## Computed density and effective electron mass for a set of crystals that contain zinc

This table lists 16 crystals that contain zinc together with their density and effective electron mass, each computed with PBEsol+U as implemented in VASP.

<table>
<tr><th>crystal</th><th>density (g/cm³)</th><th>electron mass (mₑ)</th></tr>
<tr><td>BaSrZnTeO6 (F-43m)</td><td>6.727</td><td>0.224</td></tr>
<tr><td>Mg2ZnHgTe3S (Cm)</td><td>5.171</td><td>0.119</td></tr>
<tr><td>Mg2ZnHgTeS3 (Cm)</td><td>4.595</td><td>0.162</td></tr>
<tr><td>ZnSiSbAs (I2_12_12_1)</td><td>5.000</td><td>0.057</td></tr>
<tr><td>ZnSiO3 (Imm2)</td><td>5.537</td><td>0.348</td></tr>
<tr><td>Zn2GaPN4 (I-4)</td><td>5.876</td><td>0.334</td></tr>
<tr><td>Mg2ZnHgS4 (I-42m)</td><td>4.154</td><td>0.194</td></tr>
<tr><td>ZnAl2Ga2CdO8 (Imm2)</td><td>5.677</td><td>0.271</td></tr>
<tr><td>Mg3Zn2O5 (I4/mmm)</td><td>5.094</td><td>0.283</td></tr>
<tr><td>Mg2ZnCdTe4 (P3m1)</td><td>4.755</td><td>0.118</td></tr>
<tr><td>Zn5HgS6 (P3m1)</td><td>5.133</td><td>0.194</td></tr>
<tr><td>MgZnSiGeP4 (I-4)</td><td>3.226</td><td>0.434</td></tr>
<tr><td>MgZnIr4O8 (F-43m)</td><td>10.284</td><td>0.481</td></tr>
<tr><td>ZnSiN2 (P3m1)</td><td>4.949</td><td>0.270</td></tr>
<tr><td>Zn5PbS6 (P3m1)</td><td>4.953</td><td>0.840</td></tr>
<tr><td>LuZn3As2P (P-6m2)</td><td>5.406</td><td>0.104</td></tr>
</table>

The effective electron mass is largest for Zn5PbS6, at 0.840 mₑ, and smallest for ZnSiSbAs, at 0.057 mₑ. For the crystals listed, knowledge of the effective electron mass gives little indication of the density.